## Table of densities of states near the Fermi level for crystals of three elements

Using VASP with optPBE-vdW, we calculated the densities of states near the Fermi level of 10 crystals of three elements. The table summarises these values. We take the crystal structures as relaxed earlier with r2SCAN. The mean atomic mass is simply worked out from the formula, so it is not a result of the calculations.

| crystal | structure | DOS within 0.2 eV of the Fermi level (states/eV per atom) | mean atomic mass (u) |
|---|---|---|---|
| Ta4WMo5 | P4/mmm | 0.6 | 138.7 |
| TiTa4Mo5 | P4/mmm | 0.9 | 125.1 |
| BaPt4Si4 | I4/m | 0.3 | 114.4 |
| BaAg2Ge2 | I4/mmm | 0.4 | 99.7 |
| SrCuSb | P6_3/mmc | 0.2 | 91.0 |
| Sc5GeTe4 | I4/m | 0.7 | 80.8 |
| Y4HfN5 | I4/m | 0.1 | 60.4 |
| Ba2Cu3O5 | Cmmm | 0.3 | 54.5 |
| GaNi7P2 | I4/mmm | 0.5 | 54.3 |
| Sc6As2S | C2/m | 1.0 | 50.2 |

The density of states near the Fermi level does not follow the mean atomic mass in any clear way across this table. Among these crystals, Sc6As2S has the highest density of states near the Fermi level, at 1.0 states/eV per atom, and Y4HfN5 the lowest density of states near the Fermi level, at 0.1 states/eV per atom.